### Calculated electron affinity and band gap across films with (010) faces

The electron affinity and band gap of 10 films with (010) faces fill the table below. None of these numbers is measured. GPAW computes them all with PBEsol+D3(BJ). A prior relaxation with r2SCAN fixes the crystal structures used here.

```
crystal             crystal structure    film  electron affinity (eV)  band gap (eV)
LiInSe2(010)                   Pna2_1  12.6 Å                   4.206          1.821
Al3GaIn2As3P3(010)                 Cm  12.1 Å                   4.130          1.121
Ga6As5P(010)                       Cm  17.9 Å                   4.115          0.842
CsBaI3(010)                      Pnma  10.5 Å                   2.242          3.575
AlGa2As2P(010)                     Cm   7.9 Å                   4.157          1.108
AlIn2P3(010)                       Cc  10.5 Å                   3.905          1.438
Ag4TeSe(010)                       Pc   8.7 Å                   4.322          0.575
Cd3Te2Se(010)                    Imm2   6.7 Å                   3.917          1.532
NaNO2(010)                       Imm2   5.4 Å                   3.844          2.514
Mg2Zn4Te3S3(010)                   Cm  18.5 Å                   4.029          1.294
```

Where the electron affinity is larger, the band gap tends to be smaller. With an electron affinity of 4.206 eV, LiInSe2(010) outranks Ga6As5P(010) at 4.115 eV. Its band gap, however, comes out larger: 1.821 eV for LiInSe2(010) against 0.842 eV for Ga6As5P(010). The 3 crystals that contain arsenic have a mean band gap of 1.024 eV, while the others average 1.821 eV.